### Table of band gap and effective hole mass for crystals of space group I4/m

Each of the 7 crystals of space group I4/m in the table was calculated with PBEsol in Quantum ESPRESSO 7.5, and the rows give the resulting band gap and effective hole mass.

```
crystal	band gap (eV)	hole mass (mₑ)
ZnGa2GeO6	0.39	0.846
Sr2HfTiO6	2.79	2.017
SrTiO3	2.95	2.224
TaInPb2O6	2.25	0.948
Ba2WPbO6	1.97	0.413
La2AlGaO6	3.49	1.218
La2ScAlO6	3.47	0.964
```

The largest band gap in this set belongs to La2AlGaO6 (3.49 eV) and the smallest to ZnGa2GeO6 (0.39 eV). As a rule, where the band gap is larger, the effective hole mass is larger too. La2AlGaO6 and SrTiO3 go against this tendency: La2AlGaO6 has the larger band gap (3.49 eV against 2.95 eV), yet its effective hole mass is smaller, 1.218 mₑ against 2.224 mₑ.